Below are band gap, mean nearest-neighbour distance and effective hole mass for 12 crystals that contain gallium. They come from calculations with r2SCAN, carried out in VASP. The mean atomic mass is not a calculated result. It follows directly from the formula.

\begin{tabular}{lrrrrr}
\hline
crystal & structure & mean atomic mass (u) & band gap (eV) & mean nearest-neighbour distance (Å) & hole mass (mₑ) \\
\hline
ZrGaAu & half-Heusler & 119.31 & 0.79 & 2.7123 & 0.6 \\
GaCd2AgS4 & Pmn2\_1 & 66.33 & 1.56 & 2.3797 & 0.5 \\
Ga3In3AsP5 & P3m1 & 65.29 & 1.02 & 2.4249 & 0.2 \\
Al4GaSb2As3 & R3m & 64.59 & 0.43 & 2.5008 & 0.2 \\
Al2GaAs3 & I-4m2 & 58.08 & 1.74 & 2.4556 & 0.2 \\
CsRb3Ga4S8 & C2 & 57.79 & 3.63 & 2.6006 & 1.8 \\
Ga4B2SbAsP4 & C222 & 51.76 & 0.38 & 2.2509 & 0.2 \\
Ga2Cd3SnO8 & Cm & 51.67 & 0.61 & 2.0342 & 2.9 \\
YGa5N6 & P-3m1 & 43.46 & 1.00 & 2.1586 & 1.0 \\
LiGaNiCl6 & P-31c & 38.67 & 1.77 & 2.3997 & 2.3 \\
AlGa2InO6 & R3 & 37.72 & 3.39 & 1.9297 & 1.6 \\
ScAl2Ga2InN6 & Cm & 36.44 & 2.45 & 1.9447 & 1.5 \\
\hline
\end{tabular}

In most pairs of crystals, the one with the larger mean nearest-neighbour distance also has the higher mean atomic mass. The tendency does not hold for CsRb3Ga4S8 and GaCd2AgS4. Although CsRb3Ga4S8 has the larger mean nearest-neighbour distance, 2.6006 Å compared with 2.3797 Å, its mean atomic mass of 57.79 u is lower than the 66.33 u of GaCd2AgS4. Of all entries, ZrGaAu shows the largest mean nearest-neighbour distance (2.7123 Å) and AlGa2InO6 the smallest (1.9297 Å).